# Calculated electronic permittivity, transverse speed of sound, mean nearest-neighbour distance and shear modulus of crystals of space group Fm-3m

Listed below are 10 crystals of space group Fm-3m with their electronic permittivity, transverse speed of sound, mean nearest-neighbour distance and shear modulus. All values were computed with PBEsol using VASP 6.6.1.

| crystal | electronic relative permittivity | transverse speed of sound (km/s) | mean nearest-neighbour distance (Å) | shear modulus (GPa) |
|---|---|---|---|---|
| CsKCd2Cl6 | 3.44 | 2.0 | 2.807 | 15 |
| Cs2TaNbO6 | 7.00 | 4.0 | 2.219 | 122 |
| Sr2ZrSnO6 | 4.31 | 4.0 | 2.212 | 92 |
| K2CaMgF6 | 2.10 | 3.4 | 2.200 | 33 |
| Rb2TaNbO6 | 6.30 | 4.3 | 2.180 | 127 |
| Ba2TaGaO6 | 4.89 | 3.4 | 2.167 | 91 |
| Ba2TiSnO6 | 5.31 | 3.9 | 2.160 | 103 |
| K2TaNbO6 | 5.99 | 4.6 | 2.158 | 124 |
| Na2TaNbO6 | 5.69 | 4.5 | 2.135 | 112 |
| Rb2PtH6 | 2.80 | 1.3 | 1.950 | 8 |

At the two ends of the range in electronic permittivity stand Cs2TaNbO6, with 7.00, and K2CaMgF6, with 2.10. Where the electronic permittivity is higher, the shear modulus is mostly higher too. CsKCd2Cl6 and K2CaMgF6 depart from this. CsKCd2Cl6 has the higher electronic permittivity (3.44 against 2.10), yet its shear modulus is lower (15 GPa against 33 GPa). Crystals that contain oxygen, 7 in number, show a mean electronic permittivity of 5.64, while the others show 2.78. In the series Na2TaNbO6 5.69, K2TaNbO6 5.99, Rb2TaNbO6 6.30, Cs2TaNbO6 7.00, only one element changes, moving down its group, and the electronic permittivity increases each time.